## Minimum direct gap and effective electron mass of crystals of three elements

The table below lists minimum direct gap and effective electron mass for 15 crystals of three elements. All values are calculated, using optB88-vdW in CP2K. All crystal structures come from an earlier relaxation with PBE.

```
crystal             minimum direct gap (eV)  electron mass (mₑ)
CaClF (P4/nmm)                        5.647                0.71
MgZn5O6 (P31m)                        1.119                0.18
CsAu2Cl3 (Cmcm)                       1.759                0.67
Mg2Pb3Se5 (I4/mmm)                    0.696                0.20
Si4GeC5 (P3m1)                        3.432                0.39
InBN2 (R3m)                           0.817                0.16
Al3InAs4 (R3m)                        0.771                0.07
Sc5InN6 (Cmmm)                        0.565                0.29
CsAu2Br3 (Cmcm)                       1.368                0.41
ZrHfO4 (I4_1/a)                       4.433                0.85
Zr3TiO8 (Amm2)                        2.826                2.37
Sr3Ti2O7 (I4/mmm)                     2.190                0.63
SrClF (P4/nmm)                        5.944                0.39
BaClF (P4/nmm)                        5.431                0.57
HfGe5N8 (I-4)                         1.158                0.21
```

The largest minimum direct gap in the table belongs to SrClF (5.944 eV). The smallest belongs to Sc5InN6 (0.565 eV). Effective electron mass and minimum direct gap tend to go together. Where the effective electron mass is larger, the minimum direct gap is usually larger too. The trend breaks for Zr3TiO8 and SrClF. Their effective electron masses are 2.37 mₑ and 0.39 mₑ, their minimum direct gaps 2.826 eV and 5.944 eV. So Zr3TiO8 has the larger effective electron mass but a smaller minimum direct gap.